Below are 19 films that contain tungsten. For each, the work function and density of states near the Fermi level are given. The values come from PBE calculations in SIESTA 5.4.2. Structures: relaxed first with PBEsol, a separate method.

```
crystal,crystal structure,film,work function (eV),DOS within 0.2 eV of the Fermi level (states/eV per atom)
TiW(010),Cmmm,11.3 Å,4.122,1.4
HfNi4W(100),C2/m,3.9 Å,4.168,1.2
TiNi2W(110),P4/mmm,3.7 Å,3.517,1.1
Ti2W3(100),C2/m,19.3 Å,3.954,1.1
WMoSi4(100),C2/m,3.9 Å,4.380,1.1
W2Mo(10-10),CdI2 type,3.9 Å,3.817,1.0
TaWMo(110),I4mm,6.7 Å,4.322,1.0
WMo3N2(100),Imm2,4.2 Å,3.481,0.9
WSiGe(110),I4mm,4.6 Å,4.371,0.9
W3Mo(010),Immm,6.7 Å,4.541,0.8
TiWGe(10-10),P-62m,12.1 Å,3.923,0.8
TaWC(11-20),P3m1,6.1 Å,3.615,0.7
Ta2W3(010),Fmmm,9.1 Å,4.479,0.7
HfWO4(010),Cmmm,10.4 Å,3.271,0.7
WP(11-20),WC type,6.4 Å,4.392,0.6
TaW2(001),Fmmm,20.3 Å,4.487,0.5
Zr2Ti3W5C10(11-20),–,"8 Å, Zr at the surface",3.604,0.5
WSi2(110),I4/mmm,9.1 Å,4.228,0.5
TaWN2(11-20),P-6m2,7.2 Å,4.163,0.4
```

W3Mo(010) has the largest work function in the table, 4.541 eV. HfWO4(010) has the smallest work function, 3.271 eV. In this table the work function and the density of states near the Fermi level show no clear relation. The work function is almost equal for WMoSi4(100) (4.380 eV) and WP(11-20) (4.392 eV). The density of states near the Fermi level is not: 1.1 states/eV per atom against 0.6 states/eV per atom.